**Calculated mean nearest-neighbour distance and transverse speed of sound for crystals that contain germanium**

Using vdW-DF-C09 in SIESTA 5.4.2, the mean nearest-neighbour distance and transverse speed of sound were calculated for 8 crystals that contain germanium, and the results are tabulated below. The mean atomic mass column follows directly from each formula and was not calculated.

| crystal | mean nearest-neighbour distance (Å) | mean atomic mass (u) | transverse speed of sound (km/s) |
|---|---|---|---|
| Ge3Te2Se (P3m1) | 2.8219 | 92.0 | 2.44 |
| ScZnGe (P-62m) | 2.6239 | 61.0 | 2.58 |
| LiGaGe (half-Heusler) | 2.6026 | 49.8 | 2.89 |
| Si2GeSn (P-4m2) | 2.4932 | 61.9 | 3.23 |
| SiGe (zinc blende) | 2.4221 | 50.4 | 3.82 |
| GePb3C2 (Imm2) | 2.4056 | 119.7 | 1.79 |
| Ge3C (P3m1) | 2.1450 | 57.5 | 2.97 |
| MgGeN2 (R-3m) | 2.1026 | 31.2 | 5.41 |

The highest transverse speed of sound belongs to MgGeN2 and the lowest transverse speed of sound to GePb3C2. Where the mean atomic mass is higher, the transverse speed of sound is mostly lower. Compare Si2GeSn with LiGaGe: the mean atomic mass is 61.9 u against 49.8 u, so higher for Si2GeSn, while the transverse speed of sound of Si2GeSn is higher, 3.23 km/s against 2.89 km/s.